Table of bulk modulus and formation energy for crystals of two elements

For each of 11 crystals of two elements, the table gives bulk modulus and formation energy. The values come from calculations with LDA, carried out in the unnamed plane-wave code.

```json
[
  {"crystal": "ZrSi2 (Cmcm)", "bulk modulus (GPa)": 138, "formation energy (eV/atom)": -0.761},
  {"crystal": "NiAl (CsCl type)", "bulk modulus (GPa)": 186, "formation energy (eV/atom)": -0.703},
  {"crystal": "TaC (rock salt)", "bulk modulus (GPa)": 359, "formation energy (eV/atom)": -0.689},
  {"crystal": "TiSi2 (Cmcm)", "bulk modulus (GPa)": 144, "formation energy (eV/atom)": -0.680},
  {"crystal": "AuAl2 (fluorite)", "bulk modulus (GPa)": 121, "formation energy (eV/atom)": -0.498},
  {"crystal": "ZrAl3 (Pm-3m)", "bulk modulus (GPa)": 114, "formation energy (eV/atom)": -0.490},
  {"crystal": "Ti3Al (P6_3/mmc)", "bulk modulus (GPa)": 129, "formation energy (eV/atom)": -0.293},
  {"crystal": "CsH (rock salt)", "bulk modulus (GPa)": 12, "formation energy (eV/atom)": -0.290},
  {"crystal": "AuZn (CsCl type)", "bulk modulus (GPa)": 159, "formation energy (eV/atom)": -0.225},
  {"crystal": "Mo3Ge (Pm-3n)", "bulk modulus (GPa)": 269, "formation energy (eV/atom)": -0.204},
  {"crystal": "CuZn (CsCl type)", "bulk modulus (GPa)": 154, "formation energy (eV/atom)": -0.106}
]
```

Sorting the entries by bulk modulus does not bring the formation energy into any clear order. Of all entries, CuZn has the highest formation energy, -0.106 eV/atom, and ZrSi2 the lowest formation energy, -0.761 eV/atom.